Calculated values (PBEsol, VASP) of the mean nearest-neighbour distance, minimum optical phonon frequency and maximum zone-centre phonon frequency without LO shift for 13 crystals that contain antimony follow.

| crystal | mean nearest-neighbour distance (Å) | min. optical phonon at Γ (cm⁻¹) | max. phonon at Γ, no LO shift (cm⁻¹) |
|---|---|---|---|
| ScPb2SbO6 (Fm-3m) | 2.16 | −144.19 | 799.6 |
| Ba2YSbO6 (Fm-3m) | 2.21 | −64.99 | 758.1 |
| GaSbN2 (P3m1) | 2.02 | 70.79 | 650.8 |
| Al3BSb4 (Amm2) | 2.48 | 39.33 | 488.2 |
| Al5SbAs2P2 (I-4m2) | 2.44 | 58.85 | 427.4 |
| Al4Sb2AsP (Cm) | 2.48 | 52.31 | 407.3 |
| Al4Sb3P (P-4m2) | 2.57 | 54.37 | 375.5 |
| BaCaLi2Sb2 (P-3m1) | 2.98 | 71.88 | 368.2 |
| AuSbS2 (R3m) | 2.55 | −30.04 | 330.5 |
| Al2GaInSb4 (Amm2) | 2.68 | 30.89 | 317.0 |
| VRuSb (half-Heusler) | 2.59 | 194.40 | 241.2 |
| CsCdSb (P4/nmm) | 3.22 | 26.20 | 137.7 |
| In2AuSb (F-43m) | 3.12 | 43.45 | 102.3 |

Of all entries, ScPb2SbO6 has the highest maximum zone-centre phonon frequency without LO shift, at 799.6 cm⁻¹, and In2AuSb the lowest, at 102.3 cm⁻¹. Where the mean nearest-neighbour distance is larger, the maximum zone-centre phonon frequency without LO shift is mostly lower. BaCaLi2Sb2 goes against this: its mean nearest-neighbour distance is larger than that of VRuSb (2.98 Å against 2.59 Å), yet its maximum zone-centre phonon frequency without LO shift is higher (368.2 cm⁻¹ against 241.2 cm⁻¹). Negative entries in the phonon table denote imaginary frequencies. An imaginary frequency shows that the structure is not stable in this form.